**Crystals of space group P-4m2: maximum zone-centre phonon frequency without LO shift, elastic constant C33, elastic constant C13 and elastic constant C12**

The table below lists the maximum zone-centre phonon frequency without LO shift, elastic constant C33, elastic constant C13 and elastic constant C12 of 12 crystals of space group P-4m2, all calculated with PET-MAD-S 1.6 in UPET.

```
crystal,"max. phonon at Γ, no LO shift (cm⁻¹)",C33 (GPa),C13 (GPa),C12 (GPa)
CdZnS2,314,89,58.90,36.03
KYCdN2,412,58,10.82,56.73
SiGe2Pb,355,83,42.54,32.92
Al4As3P,437,107,51.84,25.16
Cd6Te5S,233,50,35.33,23.82
Ca2Ga3Pb3,185,62,31.03,43.36
Ga3InSb4,217,70,34.71,17.56
ZnCdSe2,198,75,45.94,27.33
Cd2PbP2,221,106,42.23,39.23
LuSbN2F2,605,164,51.09,122.13
Ca2CdSe2F2,339,97,39.46,20.64
Al3Ga3Cd2,219,96,53.76,52.28
```

There is a rough trend. A higher elastic constant C13 usually comes with a higher elastic constant C33. Compare CdZnS2 and Cd2PbP2: CdZnS2 has an elastic constant C13 of 58.90 GPa and Cd2PbP2 one of 42.23 GPa, so CdZnS2 has the higher elastic constant C13. Its elastic constant C33 is lower, though: 89 GPa for CdZnS2, 106 GPa for Cd2PbP2. Al4As3P and LuSbN2F2 have nearly the same elastic constant C13 (51.84 GPa and 51.09 GPa) but clearly different values of elastic constant C33: 107 GPa and 164 GPa. CdZnS2 has the highest elastic constant C13 in the table at 58.90 GPa, and KYCdN2 the lowest at 10.82 GPa.